## Band gap, surface energy, mean nearest-neighbour distance and electron affinity in a set of films with (11-20) faces that contain oxygen

We calculated the band gap, surface energy, mean nearest-neighbour distance and electron affinity of 7 films with (11-20) faces that contain oxygen with r2SCAN, using the unnamed code. The results are summarized in the table.

```json
[
  {"crystal": "CaSb2O6(11-20)", "crystal structure": "P-31m", "film": "10.6 Å", "band gap (eV)": 2.509, "surface energy (J/m²)": 1.481, "mean nearest-neighbour distance (Å)": 1.99, "electron affinity (eV)": 4.98},
  {"crystal": "ZnGeO3(11-20)", "crystal structure": "R-3", "film": "5.0 Å", "band gap (eV)": 2.655, "surface energy (J/m²)": 1.250, "mean nearest-neighbour distance (Å)": 1.85, "electron affinity (eV)": 4.66},
  {"crystal": "ScZnGaO4(11-20)", "crystal structure": "R3m", "film": "6.5 Å", "band gap (eV)": 3.258, "surface energy (J/m²)": 1.228, "mean nearest-neighbour distance (Å)": 1.91, "electron affinity (eV)": 3.11},
  {"crystal": "CuScO2(11-20)", "crystal structure": "R-3m", "film": "6.4 Å", "band gap (eV)": 2.532, "surface energy (J/m²)": 1.149, "mean nearest-neighbour distance (Å)": 1.86, "electron affinity (eV)": 1.78},
  {"crystal": "NaBiO3(11-20)", "crystal structure": "R-3", "film": "11.2 Å", "band gap (eV)": 1.326, "surface energy (J/m²)": 1.026, "mean nearest-neighbour distance (Å)": 2.12, "electron affinity (eV)": 5.90},
  {"crystal": "KSrCO3F(11-20)", "crystal structure": "P-6m2", "film": "13.1 Å", "band gap (eV)": 4.274, "surface energy (J/m²)": 0.514, "mean nearest-neighbour distance (Å)": 1.82, "electron affinity (eV)": 1.46},
  {"crystal": "RbSrCO3F(11-20)", "crystal structure": "P-6m2", "film": "13.2 Å", "band gap (eV)": 4.290, "surface energy (J/m²)": 0.514, "mean nearest-neighbour distance (Å)": 1.84, "electron affinity (eV)": 1.26}
]
```

As a rule, the band gap is smaller where the electron affinity is larger, though the trend is not strict. Compare ZnGeO3(11-20) with CuScO2(11-20): the electron affinity is 4.66 eV for ZnGeO3(11-20) and 1.78 eV for CuScO2(11-20), so ZnGeO3(11-20) has the larger electron affinity. Its band gap, however, is larger, 2.655 eV against 2.532 eV. At 4.290 eV, the band gap of RbSrCO3F(11-20) is the largest in the set. At the other end is NaBiO3(11-20), with 1.326 eV.